# Computed net spin moments per atom in crystals that contain manganese

We calculated the net spin moments per atom of 14 crystals that contain manganese with revPBE in SIESTA and give the results in the table. Structural relaxation was done first, with PBEsol, and the calculations here were run on the resulting structures. The mean atomic mass is not a calculated result. It follows directly from the formula.

| crystal | structure | net moment per atom (μB) | mean atomic mass (u) |
|---|---|---|---|
| MnO2 | P4_2/mnm | 0.000 | 29.0 |
| MnS2 | Pa-3 | 0.336 | 39.7 |
| Ca3MnReSe7 | I4mm | 0.349 | 76.2 |
| Ti2MnSe2S2 | C2/m | 0.478 | 53.2 |
| Na2MnCl4 | Pbam | 0.714 | 34.7 |
| Mn2CoNiP2 | P2_1/m | 0.868 | 48.2 |
| MnCoNi3Pt3 | Pmmm | 1.057 | 109.4 |
| MnNiRhSn | F-43m | 1.083 | 83.8 |
| MnCoNi3Pt3 | Pmm2 | 1.089 | 109.4 |
| Mn2Ni3Pt3 | Pmmm | 1.185 | 108.9 |
| MnCdTe2 | P-3m1 | 1.198 | 105.6 |
| MnFe3Co2 | P-3m1 | 2.124 | 56.7 |
| MnNi | CsCl type | 2.185 | 56.8 |
| MnPt | CsCl type | 2.243 | 125.0 |

The largest net spin moment per atom in the set belongs to MnPt at 2.243 μB, the smallest to MnO2 at 0.000 μB. As a tendency, the crystals with the larger net spin moments per atom are also those with the higher mean atomic masses, with some exceptions. One case against the tendency: MnNi has a net spin moment per atom of 2.185 μB and MnCoNi3Pt3 (Pmmm) one of 1.057 μB, but the mean atomic mass of MnNi (56.8 u) is lower than that of MnCoNi3Pt3 (Pmmm) (109.4 u). These calculations say nothing about whether each crystal can be made, and some of them exist only on paper.